### Crystals of space group P3m1 that contain carbon: calculated minimum optical phonon frequency and elastic constant C13

Listed below are the minimum optical phonon frequency and elastic constant C13 of 9 crystals of space group P3m1 that contain carbon. All values were calculated at the LDA level, with CP2K used throughout.

| crystal | min. optical phonon at Γ (cm⁻¹) | C13 (GPa) |
|---|---|---|
| Si3C | 141 | 88 |
| B2TeC | 126 | 58 |
| Si3PbC4 | 101 | 57 |
| SiGePbC | 70 | 28 |
| Si3Sn2C | 57 | 43 |
| Ge7C | 54 | 34 |
| GeSn2C | 53 | 44 |
| SnPbCS | 20 | 11 |
| SnPbSeC | 17 | 9 |

The extremes of the minimum optical phonon frequency are given by Si3C with 141 cm⁻¹ at the upper end and by SnPbSeC with 17 cm⁻¹ at the lower end. The minimum optical phonon frequency and the elastic constant C13 are found to rise together in most cases.

A departure from this tendency is seen for SiGePbC and GeSn2C. Although the minimum optical phonon frequency of SiGePbC (70 cm⁻¹) is higher than that of GeSn2C (53 cm⁻¹), its elastic constant C13 is lower, at 28 GPa against 44 GPa. The mean minimum optical phonon frequency is 37 cm⁻¹ for the 4 crystals that contain tin and 98 cm⁻¹ for those that do not.